# Minimum direct gap and ionisation energy of films with (100) faces from calculation

Calculations with r2SCAN+D4 in VASP supply the minimum direct gap and ionisation energy of the 9 films with (100) faces gathered in the following table. Structural relaxation preceded these calculations and was done with r2SCAN.

```
crystal         crystal structure    film  minimum direct gap (eV)  ionisation energy (eV)
NaBF4(100)                   Cmcm   6.8 Å                     9.04                    9.93
NaHS(100)                  P2_1/m  11.3 Å                     3.66                    5.17
ZnCd2SeS2(100)              I-4m2   4.1 Å                     2.37                    5.90
MgSb2O6(100)             P4_2/mnm   9.4 Å                     2.33                    8.59
InI(100)                     Cmcm   9.5 Å                     2.04                    5.41
LaCuSeO(100)               P4/nmm   4.0 Å                     1.41                    4.04
AlGa4As4P(100)               Imm2   8.0 Å                     1.39                    5.37
Cd2TeSe(100)               P4/nmm   4.2 Å                     0.97                    4.95
Al2InSb3(100)               I-4m2   6.7 Å                     0.79                    4.98
```

As a rule, the minimum direct gap tends to be larger where the ionisation energy is higher. One exception is MgSb2O6(100): its ionisation energy is higher than that of NaHS(100) (8.59 eV against 5.17 eV), yet its minimum direct gap, 2.33 eV, is smaller than that of NaHS(100), 3.66 eV. Of the crystals listed, NaBF4(100) has the largest minimum direct gap, 9.04 eV, and Al2InSb3(100) the smallest, 0.79 eV.